## Crystals of space group Fm-3m and their calculated effective electron mass, formation energy, lattice parameter a and minimum direct gap

The table below collects the effective electron mass, formation energy, lattice parameter a and minimum direct gap of 14 crystals of space group Fm-3m, all of which were calculated at the rSCAN level with VASP.

| crystal | electron mass (mₑ) | formation energy (eV/atom) | a (Å) | minimum direct gap (eV) |
|---|---|---|---|---|
| NbVAg2O6 | 0.339 | −1.82 | 7.741 | 0.590 |
| NaTlCl3 | 0.287 | −1.20 | 11.042 | 1.682 |
| BaSrZr2O6 | 0.513 | −3.63 | 8.346 | 3.783 |
| ZrSnPb2O6 | 0.296 | −2.18 | 8.229 | 3.026 |
| Ba2NaClO6 | 0.551 | −1.45 | 8.026 | 1.428 |
| NaLaTi2O6 | 0.607 | −3.35 | 7.753 | 2.211 |
| LiRePb2O6 | 0.728 | −1.64 | 7.917 | 1.699 |
| Ba2NaBrO6 | 0.521 | −1.62 | 8.171 | 1.422 |
| LiTlCl3 | 0.285 | −1.06 | 11.031 | 1.675 |
| BaSrTi2O6 | 0.618 | −3.46 | 7.904 | 2.172 |
| Rb2NbSbO6 | 0.333 | −2.17 | 8.074 | 2.512 |
| Rb2NbBiO6 | 0.235 | −1.92 | 8.280 | 0.481 |
| Mg2ZrSnO6 | 0.308 | −2.26 | 8.055 | 1.596 |
| BaSrHf2O6 | 0.483 | −3.74 | 8.261 | 4.256 |

At one end of the range of effective electron masses stands LiRePb2O6 with 0.728 mₑ, at the other Rb2NbBiO6 with 0.235 mₑ. In most of these crystals a larger lattice parameter a is matched by a smaller effective electron mass, although this holds as a tendency rather than a rule.

One pair that goes against it is BaSrZr2O6 and Mg2ZrSnO6. Although BaSrZr2O6 has the larger lattice parameter a, 8.346 Å compared with 8.055 Å, its effective electron mass of 0.513 mₑ is larger than the 0.308 mₑ of Mg2ZrSnO6. Likewise, Ba2NaClO6 has a larger lattice parameter a than NbVAg2O6, with 8.026 Å against 7.741 Å, but its effective electron mass of 0.551 mₑ is nonetheless larger than that of NbVAg2O6, which is 0.339 mₑ. With almost matching lattice parameters a of 8.026 Å and 8.055 Å, Ba2NaClO6 and Mg2ZrSnO6 nonetheless differ distinctly in effective electron mass (0.551 mₑ versus 0.308 mₑ).